Shear modulus, bulk modulus and Fermi velocity in crystals with the fcc structure

Here we compare shear modulus, bulk modulus and Fermi velocity for 10 crystals with the fcc structure. The values come from calculations with rev-vdW-DF2, run in CP2K.

| crystal | shear modulus (GPa) | bulk modulus (GPa) | mean Fermi velocity (×10⁵ m/s) |
|---|---|---|---|
| Al | 26 | 73.0 | 15.245 |
| Au | 22 | 159.8 | 13.174 |
| Cu | 52 | 148.6 | 10.876 |
| Ir | 236 | 366.5 | 7.878 |
| Re | 191 | 378.7 | 7.354 |
| Tc | 144 | 309.2 | 6.934 |
| Hf | 48 | 104.3 | 4.568 |
| Mn | 126 | 286.7 | 4.117 |
| Ti | 35 | 113.5 | 3.537 |
| Pd | 49 | 182.4 | 2.879 |

No clear link between Fermi velocity and shear modulus appears here. At the top of the range is Al, with the highest Fermi velocity: 15.245 ×10⁵ m/s. At the bottom is Pd, with 2.879 ×10⁵ m/s.